Below are 10 crystals that contain sulfur. For each, minimum direct gap and volume per atom were computed with rev-vdW-DF2 in VASP.

```
crystal     structure  minimum direct gap (eV)  volume per atom (Å³)
GeSn2Se3S3         Cm                      0.5                  23.5
Hg3SO6         P3_121                      0.8                  14.9
Mo2Te3S        Pmc2_1                      0.9                  23.7
HfPtSe2S2       P-3m1                      0.9                  22.2
PtSn3SeS7        P3m1                      1.1                  22.4
Mo4Se7S            Cm                      1.3                  20.2
MgPbS2             Cm                      1.3                  23.9
ZrPt2SnS8          P2                      1.3                  21.1
SnPS3             R-3                      1.6                  24.0
SnSO4            Pnma                      4.0                  13.7
```

No clear link between volume per atom and minimum direct gap appears here.